Computed volume per atom and density of crystals of space group Amm2 that contain nitrogen

This table holds 10 crystals of space group Amm2 that contain nitrogen. Its columns give the volume per atom and density. All values came from PBE calculations in VASP.

| crystal | volume per atom (Å³) | density (g/cm³) |
|---|---|---|
| Ta2MoSiN2 | 13.430 | 10.6 |
| V7WCN5 | 9.943 | 7.4 |
| Nb2WCN2 | 10.833 | 10.5 |
| Nb7WCN5 | 11.985 | 9.1 |
| Nb6SiC2N3 | 12.178 | 7.4 |
| Ta7WCN5 | 11.939 | 15.2 |
| Ta2W3MoN6 | 10.536 | 14.4 |
| TaNb4C3N2 | 11.311 | 9.1 |
| TiPN3 | 12.983 | 3.1 |
| Hf3MoN2 | 14.607 | 12.5 |

Ta7WCN5 had the highest density in the table, 15.2 g/cm³. TiPN3 had the lowest, 3.1 g/cm³. Volume per atom and density showed no clear relation in this table. Density was found as mass per atom over volume per atom. The mass was in u and the volume in Å³. The factor 1.6605 turned this into g/cm³. By volume per atom, Nb7WCN5 and Ta7WCN5 were almost twins, with 11.985 Å³ and 11.939 Å³. By density they were not, with 9.1 g/cm³ and 15.2 g/cm³. The series V7WCN5 7.4 g/cm³, Nb7WCN5 9.1 g/cm³, Ta7WCN5 15.2 g/cm³ replaced one element by the next in its group. Each step raised the density.

With PBE, volumes tend to be a little too large. So densities tend to be a little too low.